## Crystals that contain titanium: calculated maximum atomic spin moments

Using LDA as implemented in SIESTA 5.4.2, we computed the maximum atomic spin moments of 6 crystals that contain titanium. The table below summarizes these values. Before these calculations, the structures had been relaxed with rev-vdW-DF2. The column for mean atomic mass is derived from each formula and does not depend on the calculations.

```
crystal            max. spin moment of an atom (μB)  mean atomic mass (u)
TiVSe3S (P3m1)                                 0.92                    61
Ti2Si3Sn2C3 (R3m)                              0.38                    45
TiSbO3 (P4mm)                                  0.36                    44
TiSi2SnC2 (P3m1)                               0.16                    41
TiCrCl6 (R3)                                   3.14                    39
TiCl3 (R-3)                                    0.90                    39
```

The values of the maximum atomic spin moment span from 0.16 μB, found for TiSi2SnC2, to 3.14 μB, found for TiCrCl6. The maximum atomic spin moment does not follow the mean atomic mass in any evident way across this set.